The table lists transverse speed of sound, longitudinal speed of sound and shear modulus for 7 crystals of space group P4/mmm, calculated with PBEsol in the unnamed plane-wave code.

```
crystal    transverse speed of sound (km/s)  longitudinal speed of sound (km/s)  shear modulus (GPa)
Sc2AlRu                               3.426                                 6.2                   62
In2TeSe                               1.884                                 3.5                   24
NbCu6Mo                               2.501                                 5.4                   58
Nb3AlRu2                              2.902                                 5.7                   74
NbRu3Si2                              3.269                                 6.5                  100
Ba2ZrGeO6                             3.989                                 6.8                  106
ScTiN2                                6.207                                10.1                  191
```

The shear modulus is highest for ScTiN2, at 191 GPa, and lowest for In2TeSe, at 24 GPa. As a rule, where the shear modulus is higher, the longitudinal speed of sound is higher too. Not every pair follows the rule. The shear modulus of Nb3AlRu2 is higher than that of Sc2AlRu, 74 GPa against 62 GPa, yet its longitudinal speed of sound, 5.7 km/s, is lower than that of Sc2AlRu, 6.2 km/s.